**Calculated values of net spin moment per atom and formation energy for crystals of space group C2/m that contain selenium**

We calculated the net spin moment per atom and formation energy of 7 crystals of space group C2/m that contain selenium with PBEsol as implemented in VASP, and the values are collected in the table.

| crystal | net moment per atom (μB) | formation energy (eV/atom) |
|---|---|---|
| TiNb2VSe8 | 0.18 | −0.7565 |
| NbV3Se8 | 0.30 | −0.6502 |
| VPt2Te2Se4 | 0.18 | −0.3719 |
| MnZnSe2 | 0.00 | −0.3500 |
| Co3Se4 | 0.04 | −0.3416 |
| V2TeSe | 0.82 | −0.3328 |
| TaVSe5 | 0.07 | −0.1761 |

The data gave no indication that the net spin moment per atom and the formation energy were related. The largest net spin moment per atom in the set belonged to V2TeSe, at 0.82 μB, while MnZnSe2 had the smallest net spin moment per atom, at 0.00 μB.